For 7 point defects in crystals that contain tellurium, maximum atomic spin moment and maximum gap near the Fermi level were computed with SIESTA 5.4.2 at the PBE level and are collected below. The structures used here come from relaxations with r2SCAN.

```
crystal      crystal structure                                      defect  max. spin moment of an atom (μB)  max. gap near the Fermi level (eV)
Cd5Te4S                    R3m  Cd vacancy (site 2 of 5), cell of 29 atoms                              0.00                                1.01
AlGaTeS2                  Imm2                   I-doped, cell of 30 atoms                              0.18                                1.47
Rb4TeS                    R-3m  Rb vacancy (4-fold site), cell of 23 atoms                              0.23                                1.92
Mg4TeS3                     Pm                  Br-doped, cell of 32 atoms                              0.28                                1.31
Ba2YInTe5               Cmc2_1         Te-on-In antisite, cell of 36 atoms                              0.40                                0.33
Mg2Cd2Te3Se                 C2                  Bi-doped, cell of 32 atoms                              0.56                                0.78
CrSiTe3                      –  Cr-on-Si antisite, sheet, cell of 30 atoms                              3.15                                0.23
```

Maximum gaps near the Fermi level range from 0.23 eV for the Cr-on-Si antisite in CrSiTe3 to 1.92 eV for the Rb vacancy in Rb4TeS. The data show a tendency for maximum gap near the Fermi level to be smaller where maximum atomic spin moment is larger. This does not hold for the Rb vacancy in Rb4TeS and the Cd vacancy in Cd5Te4S: the Rb vacancy in Rb4TeS has the larger maximum atomic spin moment (0.23 μB against 0.00 μB), but its maximum gap near the Fermi level is larger (1.92 eV against 1.01 eV). On average, maximum gap near the Fermi level is 1.43 eV for the 4 crystals that contain sulfur and 0.45 eV for the rest.